**Crystals that contain europium compared by net spin moment per atom and density of states near the Fermi level**

FLEUR calculations at the LDA level gave the net spin moment per atom and density of states near the Fermi level of the 7 crystals that contain europium listed here. Crystal structures come from a prior relaxation with PBEsol.

| crystal | net moment per atom (μB) | DOS within 0.2 eV of the Fermi level (states/eV per atom) |
|---|---|---|
| Eu2TeS (P4/mmm) | 3.5 | 1.98 |
| Eu2O3 (P-3m1) | 2.4 | 1.89 |
| EuAgSb (P6_3/mmc) | 2.3 | 1.69 |
| SrEuTi2O6 (I-42m) | 0.7 | 1.02 |
| EuRh2As2 (I4/mmm) | 1.4 | 0.90 |
| EuMg2Bi2 (P-3m1) | 1.4 | 0.66 |
| EuAl4 (I4/mmm) | 1.4 | 0.41 |

The net spin moment per atom ranges from 0.7 μB for SrEuTi2O6 to 3.5 μB for Eu2TeS. Where the density of states near the Fermi level is higher, the net spin moment per atom is mostly larger as well. One exception: SrEuTi2O6 has a higher density of states near the Fermi level than EuMg2Bi2 (1.02 states/eV per atom against 0.66 states/eV per atom), while its net spin moment per atom is smaller (0.7 μB against 1.4 μB).